## Calculated minimum direct gap and effective hole mass of crystals that contain calcium

For 6 crystals that contain calcium, I ran LDA calculations in Elk and collected the minimum direct gap and effective hole mass in the table below. Before these calculations, the structures had been relaxed with PBEsol.

```
crystal,structure,minimum direct gap (eV),hole mass (mₑ)
CaF2,fluorite,7.318,1.944
CaHF,half-Heusler,4.775,2.122
CaS,rock salt,2.922,0.465
Ca3SeS2,P-6m2,2.393,0.664
Ca4SbPO,I4mm,1.182,0.324
Ca3SbN,Pm-3m,0.317,0.136
```

There is a tendency for the effective hole mass to be larger where the minimum direct gap is larger. An exception to this is CaF2 compared with CaHF. Its minimum direct gap is larger (7.318 eV against 4.775 eV), and still its effective hole mass (1.944 mₑ) is smaller than that of CaHF (2.122 mₑ). CaHF has the largest effective hole mass in the table at 2.122 mₑ, and Ca3SbN the smallest effective hole mass at 0.136 mₑ.